## Calculated shear modulus and longitudinal speed of sound of crystals that contain tantalum

The table below lists the shear modulus and longitudinal speed of sound of 15 crystals that contain tantalum, as calculated with PET-OMat-S in UPET.

```
crystal,structure,shear modulus (GPa),longitudinal speed of sound (km/s)
Ti2TaRu4Mo,P4/mmm,53,5.2
HfTaCrN3,P3m1,121,5.9
TaMoC2,P-3m1,170,6.8
TiTaN2,P-6m2,148,6.9
Ta2AlCu,Pmmm,55,4.5
Ta2W3Mo,Cmm2,93,4.7
Ta5WC2N4,Cm,174,6.2
TaNbMo2P4,Imm2,128,6.8
TaSi2,Fddd,123,6.2
Ta2W3CN4,P3m1,186,6.2
TaNb2VN4,R3m,80,6.2
TaAlRu2,Heusler,121,5.9
TaGaCd2As4,Pmm2,14,3.4
Sc2TaNbN4,P-6m2,192,8.0
Ta4MoC5,R-3m,175,6.5
```

The highest longitudinal speed of sound in the table is found for Sc2TaNbN4, at 8.0 km/s, and the lowest longitudinal speed of sound for TaGaCd2As4, at 3.4 km/s. The shear modulus and the longitudinal speed of sound are seen to rise together in most cases, so that crystals with a higher shear modulus tend to show a higher longitudinal speed of sound.

The trend does not hold for Ta2W3CN4 and TiTaN2: although Ta2W3CN4 has the higher shear modulus of the two (186 GPa against 148 GPa), its longitudinal speed of sound of 6.2 km/s is lower than the 6.9 km/s of TiTaN2. Another case of this kind is found when Ta5WC2N4 is compared with TaNbMo2P4. The higher shear modulus belongs to Ta5WC2N4 (174 GPa versus 128 GPa), but a longitudinal speed of sound of 6.2 km/s is obtained for it, which is lower than the 6.8 km/s of TaNbMo2P4.